We ran PBE calculations in the unnamed plane-wave code on 9 crystals that contain tellurium, and what you see in the table are the resulting elastic constant C44, elastic constant C11 and mean nearest-neighbour distance.

```
crystal	structure	C44 (GPa)	C11 (GPa)	mean nearest-neighbour distance (Å)
PtTe2	Pa-3	30.08	132	2.7542
MgHgTeSe	R3m	11.28	63	2.7191
CdSnPb4Te6	P-3m1	17.11	60	3.2103
Hg3TeS2	I-4m2	15.55	69	2.6582
MgTe	rock salt	29.88	89	2.9876
Na2Te	P6_3/mmc	10.46	35	3.1865
Zn6Te2SeS3	P31m	22.32	92	2.4257
MgBe3Te2S2	R3m	28.98	109	2.3082
TlBiTe2	R-3m	23.21	57	3.2518
```

Now compare elastic constant C11 with mean nearest-neighbour distance: crystals with a higher elastic constant C11 mostly have a smaller mean nearest-neighbour distance. Not every crystal fits, though. PtTe2 has an elastic constant C11 of 132 GPa against 69 GPa for Hg3TeS2, but its mean nearest-neighbour distance, at 2.7542 Å, is larger than the 2.6582 Å of Hg3TeS2. For mean nearest-neighbour distance, the two ends are TlBiTe2 at 3.2518 Å and MgBe3Te2S2 at 2.3082 Å.